The minimum direct gap and effective hole mass of sheets that contain sulfur

Using LDA calculations run in PySCF 2.15.1, the minimum direct gap and effective hole mass were determined for 7 sheets that contain sulfur. The results are shown below. Structural relaxation had been carried out with r2SCAN+D3(BJ) before the properties were calculated.

```
crystal,form,minimum direct gap (eV),hole mass (mₑ)
WSeS,single layer,1.78,0.371
Sn4Se5S3,single layer,0.84,0.397
WMoTe2S2,3 layers,1.25,1.906
W2SeS3,2 layers,1.71,0.920
Sb4Se3S3,single layer,1.14,0.293
Sn3Se2S4,single layer,1.45,0.433
Sb4Te2Se3S,single layer,0.97,0.526
```

The effective hole mass and the minimum direct gap do not appear to be related in any consistent way for these crystals.